### Computed electron affinity, band gap and ionisation energy for films with (100) faces

The table below lists the calculated electron affinity, band gap and ionisation energy of 9 films with (100) faces. All values were obtained with PBE0@PBE in GPAW. The calculations start from structures that had already been relaxed with PBEsol.

| crystal | crystal structure | film | electron affinity (eV) | band gap (eV) | ionisation energy (eV) |
|---|---|---|---|---|---|
| Ga5SbAs4(100) | Imm2 | 6.1 Å | 4.3 | 1.31 | 5.6 |
| Cs3I2Br(100) | Cmmm | 12.6 Å | 0.8 | 5.05 | 5.9 |
| Li3Al2GaO6(100) | C2/m | 4.3 Å | 1.6 | 4.66 | 6.2 |
| MgZn2Te2Se(100) | Imm2 | 6.4 Å | 3.0 | 3.25 | 6.3 |
| AgBiSCl2(100) | Cmcm | 4.0 Å | 3.6 | 3.93 | 7.5 |
| Nb2O5(100) | Pmmn | 9.5 Å | 3.1 | 4.73 | 7.9 |
| HfO2(100) | I4_1/amd | 6.0 Å | 1.5 | 6.59 | 8.0 |
| LaTaSi2O8(100) | I-4m2 | 6.9 Å | 3.0 | 5.84 | 8.8 |
| GeSnO4(100) | P-42_1m | 9.2 Å | 5.7 | 4.05 | 9.8 |

Crystals with a larger band gap tend to have a smaller electron affinity. An exception is GeSnO4(100): its band gap is larger than that of MgZn2Te2Se(100) (4.05 eV against 3.25 eV), yet its electron affinity is larger (5.7 eV against 3.0 eV). Of the entries, 5 crystals contain oxygen, and their mean band gap is 5.17 eV, whereas the remaining crystals average 3.38 eV. Among these crystals, HfO2(100) has the largest band gap at 6.59 eV, while Ga5SbAs4(100) has the smallest at 1.31 eV.